## Energy above the bulk and band gap across single layers

Here we have 6 single layers, and for each one the table lists the energy above the bulk and band gap, all calculated with LDA in GPAW.

| crystal | energy above the bulk (J/m²) | band gap (eV) |
|---|---|---|
| Ni2TeSe | 0.709 | 0.0 |
| ZnIn2S4 | 0.446 | 0.0 |
| Ge2Sb2S5 | 0.198 | 0.5 |
| HC | 0.153 | 3.4 |
| Si3H | 0.149 | 0.7 |
| HfO2 | 0.107 | 4.9 |

On the whole, band gap and energy above the bulk pull in opposite directions, in the sense that crystals whose band gap is larger mostly have a lower energy above the bulk. Not every pair fits. With 3.4 eV, HC has a larger band gap than Si3H (0.7 eV), and still its energy above the bulk of 0.153 J/m² is higher than that of Si3H, 0.149 J/m².